Below are the calculated volume per atom and effective electron mass of 14 crystals of space group R-3 that contain oxygen. All values come from PBE calculations in VASP.

\begin{tabular}{lrr}
\hline
crystal & volume per atom (Å³) & electron mass (mₑ) \\
\hline
Tl6WO6 & 24.2 & 0.68 \\
TaPb2BiO6 & 15.5 & 0.64 \\
BaTiAl2O6 & 13.9 & 2.40 \\
SrSnB2O6 & 12.3 & 0.66 \\
ScGaIn2O6 & 12.1 & 0.25 \\
AlIn3O6 & 12.1 & 0.19 \\
Ba2MgB6O12 & 12.0 & 0.53 \\
ZnHgC2O6 & 11.3 & 0.72 \\
YScB2O6 & 11.2 & 1.81 \\
MgHgC2O6 & 11.1 & 1.00 \\
ZrMnB2O6 & 10.6 & 1.50 \\
AlCuC2O6 & 9.5 & 1.39 \\
ZnSiO3 & 9.3 & 0.33 \\
NbSbH2O6 & 9.1 & 0.90 \\
\hline
\end{tabular}

No clear link between the volume per atom and the effective electron mass is apparent in these data. Although the volume per atom of ZnHgC2O6 (11.3 Å³) is close to that of YScB2O6 (11.2 Å³), their effective electron mass differs clearly: 0.72 mₑ against 1.81 mₑ. Among these crystals, the effective electron mass is largest for BaTiAl2O6, at 2.40 mₑ, and smallest for AlIn3O6, at 0.19 mₑ.